### Crystals that contain arsenic: volume per atom, density and formation energy

For 8 crystals that contain arsenic I ran PBE calculations in GPAW. The table shows the resulting volume per atom, density and formation energy. The mean atomic mass column comes straight from the chemical formula, not from the calculations.

```
crystal	structure	volume per atom (Å³)	density (g/cm³)	mean atomic mass (u)	formation energy (eV/atom)
CdAs	zinc blende	28.66	5.4	94	0.18
NaHg4As3	P4/mmm	25.30	8.6	131	0.02
InTlAs2	P-4m2	30.60	6.4	117	-0.07
TaAs2	P6_222	17.02	10.8	110	-0.10
In4Sb2AsP	P-42m	31.80	5.3	101	-0.16
In5As2P3	Imm2	27.49	4.9	82	-0.25
Al2InAs2P	Imm2	24.39	4.0	58	-0.42
Al2B2AsPN2	P3m1	12.15	3.6	26	-0.62
```

In general, the density and the mean atomic mass go up together here. Where the density is higher, the mean atomic mass tends to be higher too. It doesn't hold for every pair. For CdAs I get a density of 5.4 g/cm³ and a mean atomic mass of 94 u, for In4Sb2AsP a density of 5.3 g/cm³ and a mean atomic mass of 101 u, so CdAs has the higher density but its mean atomic mass is lower. Density is the mean atomic mass divided by the volume per atom. With the mass in u and the volume in Å³, multiplying by 1.6605 gives g/cm³. I get the highest density for TaAs2, 10.8 g/cm³, and the lowest density for Al2B2AsPN2, 3.6 g/cm³.

Volumes from PBE are usually slightly too large, and the densities slightly too low as a result.